# Mean nearest-neighbour distance and band gap of sheets that contain platinum

Listed below are 17 sheets that contain platinum with their mean nearest-neighbour distance and band gap, as calculated with GFN1-xTB in tblite.

| crystal | mean nearest-neighbour distance (Å) | band gap (eV) |
|---|---|---|
| NbPtS4 | 2.42 | 0.00 |
| CuPt3Se4 | 2.45 | 0.00 |
| Pt2WS6 | 2.40 | 0.00 |
| Pt3GeSe4 | 2.44 | 0.00 |
| Zr3PtSe8 | 2.64 | 0.25 |
| ZrHfPt2Se8 | 2.59 | 0.51 |
| Zr3PtSeS7 | 2.50 | 0.60 |
| Zr2Pt2SeS7 | 2.47 | 0.67 |
| Zr2PtSnS8 | 2.47 | 0.80 |
| Pt3TeSe5 | 2.55 | 0.96 |
| Pt6TeSe10S | 2.52 | 0.97 |
| Pt3SnSe8 | 2.53 | 1.02 |
| Pt3TeSe2S3 | 2.48 | 1.15 |
| Pt4Se3S5 | 2.45 | 1.21 |
| Pt2SeS3 | 2.44 | 1.31 |
| Pt3Se2S4 | 2.45 | 1.35 |
| Pt3SnS8 | 2.40 | 1.57 |

The band gap of a crystal here gave no useful indication of its mean nearest-neighbour distance.